Point defects in crystals that contain lead: gap between filled and empty levels and defect formation energy

The table below lists the gap between filled and empty levels and defect formation energy of 11 point defects in crystals that contain lead. All values were calculated with PBE using Quantum ESPRESSO.

| crystal | crystal structure | defect | gap between filled and empty levels (eV) | defect formation energy (eV) |
|---|---|---|---|---|
| ZrTi2Pb3O9 | P4mm | O vacancy (site 4 of 6), cell of 29 atoms | 0.093 | 5.053 |
| PbSe | rock salt | Se-on-Pb antisite, cell of 32 atoms | 0.000 | 3.644 |
| Si4PbC5 | R3m | C vacancy (site 2 of 5), cell of 29 atoms | 0.000 | 2.713 |
| BaAl4PbTe8 | P422 | Te vacancy, cell of 27 atoms | 1.255 | 2.275 |
| PbTe | rock salt | Pb vacancy, cell of 31 atoms | 0.000 | 1.335 |
| Si3Pb2C5 | C2 | C vacancy (site 3 of 3), cell of 29 atoms | 0.116 | 1.108 |
| Mg2SnPb3S6 | P3m1 | S interstitial, cell of 37 atoms | 0.064 | 1.060 |
| Si5PbC6 | P3m1 | O interstitial, cell of 37 atoms | 0.128 | 0.269 |
| Si6SnPb | R3m | Si-on-Sn antisite, cell of 32 atoms | 0.000 | −0.345 |
| ZrTiPb2O6 | Imm2 | Zr-on-Ti antisite, cell of 40 atoms | 2.672 | −0.778 |
| Si3GePb3C5 | P3m1 | Ge-on-Pb antisite (site 2 of 3), cell of 36 atoms | 0.000 | −2.323 |

If we compare the gap between filled and empty levels with the defect formation energy, no clear pattern appears in this set of crystals.

All defects here carry no charge. Their energies are given for atoms exchanged with the pure elements.